### Formation energy and volume per atom in crystals that contain silver

The table below lists 12 crystals that contain silver. For each crystal it gives the formation energy and volume per atom. All values were calculated with LDA in GPAW.

<table>
<tr><th>crystal</th><th>structure</th><th>formation energy (eV/atom)</th><th>volume per atom (Å³)</th></tr>
<tr><td>GaAgTe2</td><td>I-42d</td><td>-0.225</td><td>28.72</td></tr>
<tr><td>BaAgTeF</td><td>P4/nmm</td><td>-2.050</td><td>22.98</td></tr>
<tr><td>Ag3Bi</td><td>P-6m2</td><td>0.213</td><td>19.64</td></tr>
<tr><td>Ta3Ag3Sn2</td><td>P4mm</td><td>0.063</td><td>17.54</td></tr>
<tr><td>MgAg2</td><td>Immm</td><td>-0.204</td><td>16.53</td></tr>
<tr><td>Al7Ag</td><td>Fm-3m</td><td>-0.011</td><td>15.83</td></tr>
<tr><td>Ag3Pd</td><td>Cmmm</td><td>-0.041</td><td>15.47</td></tr>
<tr><td>Ag3Rh</td><td>Cu3Au type</td><td>0.231</td><td>15.31</td></tr>
<tr><td>Al9NiAgIr</td><td>P4mm</td><td>-0.209</td><td>14.46</td></tr>
<tr><td>Al2CuAg</td><td>P-6m2</td><td>-0.106</td><td>14.34</td></tr>
<tr><td>AlCuAg</td><td>P3m1</td><td>-0.038</td><td>14.09</td></tr>
<tr><td>Al2Cu3Ag3</td><td>Pmm2</td><td>-0.095</td><td>13.76</td></tr>
</table>

Does the formation energy depend on the volume per atom here? The table gives no clear sign of it. Take the 5 crystals that contain aluminium. Their volume per atom averages 14.50 Å³. The other crystals average 19.46 Å³.